# Computed ionisation energy, minimum direct gap and electron affinity of films with (110) faces

For 9 films with (110) faces, the table gives the ionisation energy, minimum direct gap and electron affinity as calculated with PBE. The calculations were run in SIESTA.

| crystal | crystal structure | film | ionisation energy (eV) | minimum direct gap (eV) | electron affinity (eV) |
|---|---|---|---|---|---|
| InN(110) | zinc blende | 10.6 Å | 5.17 | 0.5 | 4.7 |
| AlN(110) | rock salt | 8.6 Å | 4.45 | 1.0 | 3.5 |
| InP(110) | zinc blende | 16.8 Å | 5.10 | 1.0 | 4.1 |
| GaCuS2(110) | I-42d | 7.6 Å | 5.39 | 1.6 | 3.8 |
| SiGe(110) | zinc blende | 4.0 Å, H-capped | 4.99 | 2.3 | 2.7 |
| LiCuSi4N6(110) | – | 9 Å, Cu at the surface | 5.26 | 2.5 | 2.7 |
| LiH(110) | rock salt | 9.9 Å | 4.07 | 3.0 | 1.1 |
| BeSiN2(110) | I-42d | 5.8 Å | 6.30 | 3.1 | 3.4 |
| NaLiSi4N6(110) | – | 9 Å, Na at the surface | 4.08 | 3.7 | 0.8 |

The smallest minimum direct gap belongs to InN(110), at 0.5 eV. The largest belongs to NaLiSi4N6(110), at 3.7 eV. As a rule, a larger minimum direct gap goes with a smaller electron affinity in this table, with some exceptions. This does not hold for BeSiN2(110) and SiGe(110). Although BeSiN2(110) has a larger minimum direct gap, 3.1 eV against 2.3 eV, its electron affinity of 3.4 eV is larger than the 2.7 eV of SiGe(110). Taking the 3 crystals that contain lithium on their own, their minimum direct gap averages 3.1 eV, against 1.6 eV for the rest.